**Crystals that contain scandium: calculated density and minimum optical phonon frequency**

The table lists the density and minimum optical phonon frequency of 15 crystals that contain scandium, calculated with PBEsol in VASP.

| crystal | density (g/cm³) | min. optical phonon at Γ (cm⁻¹) |
|---|---|---|
| ScInNi2 (Heusler) | 7.8 | 126.64 |
| Sc2InN3 (I-4m2) | 4.7 | 123.68 |
| YSc4InN6 (C2/m) | 5.4 | 133.64 |
| Sc2Ge2O7 (C2/m) | 4.2 | -48.13 |
| Sc2CdO4 (R3m) | 4.8 | 60.25 |
| ScAl2BiO6 (P4/mmm) | 6.7 | -281.02 |
| Y2ScAlN4 (Cmmm) | 5.1 | -214.06 |
| LuScSi2O7 (C2) | 4.9 | 123.23 |
| YScN2 (P4/nmm) | 5.2 | 136.62 |
| Sc2GaN3 (Immm) | 5.2 | 95.44 |
| Y2ScAlN4 (P4mm) | 5.1 | -255.38 |
| YSc2GaN4 (Pmmm) | 5.5 | -117.87 |
| YSc2BN4 (Pmmm) | 4.7 | -591.12 |
| ScPt2 (cubic Laves) | 14.1 | -58.46 |
| ScNbAs2 (P-6m2) | 6.4 | 103.60 |

The minimum optical phonon frequency shows no systematic dependence on the density among these crystals. The minimum optical phonon frequency of YScN2, 136.62 cm⁻¹, is the highest minimum optical phonon frequency in the set. At the other end lies YSc2BN4, with -591.12 cm⁻¹.

The mean minimum optical phonon frequency is -250.15 cm⁻¹ among the 3 crystals that contain aluminium and 7.29 cm⁻¹ among the remainder. With almost equal density, 5.2 g/cm³ for Sc2GaN3 and 5.1 g/cm³ for Y2ScAlN4 (P4mm), the two crystals still differ markedly in minimum optical phonon frequency, at 95.44 cm⁻¹ and -255.38 cm⁻¹. In the table, negative phonon frequencies denote imaginary frequencies. Where one occurs, the structure is not stable in the given form.